Results for silicon-doped crystals: substitution energy, gap between filled and empty levels, distance to the site's neighbours and change in volume per atom

We calculated substitution energy, gap between filled and empty levels, distance to the site's neighbours and change in volume per atom for 11 silicon-doped crystals. All values come from r2SCAN+rVV10 calculations carried out in the unnamed plane-wave code.

```
crystal      crystal structure                      defect  substitution energy (eV)  gap between filled and empty levels (eV)  mean distance to neighbours (Å)  change in volume (%)
AlGa2In3N6                  Cm  Si-doped, cell of 36 atoms                    -0.523                                     0.000                           1.7948                -0.611
GaS                   P6_3/mmc  Si-doped, cell of 32 atoms                     1.969                                     0.000                           2.2580                -0.705
Y2CN2O2               P6_3/mmc  Si-doped, cell of 42 atoms                     1.844                                     2.372                           1.5715                 1.787
GeBi2Te4                  R-3m  Si-doped, cell of 28 atoms                     1.267                                     0.000                           2.9930                -2.738
GeSe                      Pnma  Si-doped, cell of 32 atoms                     0.474                                     0.968                           2.4562                -0.408
CdGeP2                   I-42d  Si-doped, cell of 32 atoms                     1.560                                     0.100                           2.4814                 0.546
ZnS                zinc blende  Si-doped, cell of 32 atoms                     3.581                                     1.268                           2.5250                 2.010
AlPO4                      I-4  Si-doped, cell of 30 atoms                     4.970                                     0.000                           1.6242                 0.830
Ca2SnO4                   Pbam  Si-doped, cell of 28 atoms                    -1.782                                     3.356                           1.8801                -3.800
BiSb5Te6Se3                 Cm  Si-doped, cell of 30 atoms                     0.994                                     0.000                           2.7736                -1.908
ZnCu2GeS4                I-42m  Si-doped, cell of 40 atoms                    -0.901                                     0.926                           2.1540                -0.662
```

Separating the table into crystals that contain oxygen and those that do not gives mean gaps between filled and empty levels of 1.909 eV for the 3 in the first group and 0.408 eV for the rest. Within this set, there is no evident tendency linking distance to the site's neighbours with gap between filled and empty levels. The energies listed are those of neutral defects, where atoms are exchanged with the pure elements.